Calculated density of states near the Fermi level and substitution energy of point defects in crystals that contain germanium

Calculated values of the density of states near the Fermi level and substitution energy for 9 point defects in crystals that contain germanium are summarized below. The calculations used PBEsol as implemented in VASP.

| crystal | crystal structure | defect | DOS within 0.4 eV of the Fermi level (states/eV per atom) | substitution energy (eV) |
|---|---|---|---|---|
| NbGeSb | P4/nmm | Bi-doped, cell of 24 atoms | 0.275 | 0.73 |
| CdCuGe | Ima2 | As-doped, cell of 24 atoms | 0.346 | -0.04 |
| Ge3Sn | R3m | Sb-doped, +0.5% biaxial strain in the (0001) plane, cell of 28 atoms | 0.146 | 0.52 |
| CdGeP2 | R3m | In-doped, cell of 28 atoms | 0.235 | -0.58 |
| CaBe2Ge2 | P4/nmm | In-doped, cell of 30 atoms | 0.182 | 1.17 |
| Sr2Ni2SiGe | Pmm2 | Ga-doped, cell of 24 atoms | 0.793 | 0.46 |
| GeSb2Te4 | R-3m | In-doped, cell of 28 atoms | 0.447 | -0.47 |
| PdIrGe | P4/nmm | Ni-doped, cell of 24 atoms | 0.661 | -0.87 |
| Si6GeC5 | Cm | Bi-doped, cell of 48 atoms | 0.081 | 3.15 |

Among these crystals, Ga-doped Sr2Ni2SiGe has the highest density of states near the Fermi level, 0.793 states/eV per atom, and Bi-doped Si6GeC5 the lowest, 0.081 states/eV per atom. The density of states near the Fermi level and the substitution energy broadly move in opposite directions: a higher density of states near the Fermi level usually goes with a lower substitution energy. Ga-doped Sr2Ni2SiGe runs against this trend. Its density of states near the Fermi level is higher than that of In-doped CdGeP2 (0.793 states/eV per atom against 0.235 states/eV per atom), yet its substitution energy is higher (0.46 eV against -0.58 eV). Defect energies are for neutral defects, with atoms exchanged with the pure elements.